The table gives ionisation energy and band gap of 10 sheets that contain chlorine. These are calculated values, obtained with PBE+D3(BJ) in the unnamed code.

```
crystal,form,ionisation energy (eV),band gap (eV)
LiBiBr2Cl2,5 layers,6.8,2.620
CuCl2,2 layers,6.6,0.156
MgCl2,"parallel, Cl over Cl",8.2,5.937
Re3Se4Cl,2 layers,6.3,1.106
GaTeCl,2 layers,6.5,2.216
MgCdCl4,3 layers,7.9,4.037
AlCl3,single layer,7.9,5.527
NiCl2,2 layers,6.5,1.112
Zr2TiSnN4Cl4,2 layers,6.6,1.347
LuYCl6,4 layers,8.1,4.730
```

- Crystals with a larger band gap mostly have a higher ionisation energy as well.
- GaTeCl and CuCl2 do not fit. With 2.216 eV against 0.156 eV, GaTeCl has the larger band gap. Its ionisation energy, 6.5 eV, is nonetheless lower than that of CuCl2, 6.6 eV.
- MgCl2 has the largest band gap in the table, at 5.937 eV. CuCl2 has the smallest, at 0.156 eV.